This table gives mean nearest-neighbour distance and density for 14 crystals that contain bismuth. The values are not measured. They were calculated with rSCAN, using VASP. The mean atomic mass follows from the chemical formula alone, so it is not a calculated result.

```
crystal     structure  mean nearest-neighbour distance (Å)  mean atomic mass (u)  density (g/cm³)
Li2BiSbO6          R3                               2.0231                    44             6.20
TaBiO4           Cmcm                               2.0322                    76             8.94
B2BiAs          P-4m2                               2.1820                    76             7.47
Mg4PbBi2P2     P4/mmm                               2.7001                    87             5.23
NiCuSnBi         P3m1                               2.5792                   112             9.80
Nb3Bi           Pm-3n                               2.7644                   122            10.46
CuAgSnBi         P3m1                               2.7125                   125             9.23
Sr2Bi          I4/mmm                               3.4465                   128             5.35
PdBiSe          P2_13                               2.6808                   131             9.55
GaBi        rock salt                               2.9757                   139             8.78
AlInBi2          P3m1                               2.8127                   140             6.52
AlInBi2         P-4m2                               2.8192                   140             6.53
SnBi        rock salt                               3.1612                   164             8.61
BiSb              R3m                               3.0087                   165             8.00
```

- Among these crystals, the density ranges from 5.23 g/cm³ for Mg4PbBi2P2 to 10.46 g/cm³ for Nb3Bi.
- In this table, the mean nearest-neighbour distance and the density show no clear relation.
- Compare Nb3Bi and AlInBi2 (P-4m2). Their mean nearest-neighbour distances are close, 2.7644 Å against 2.8192 Å. Their densities are not: 10.46 g/cm³ against 6.53 g/cm³.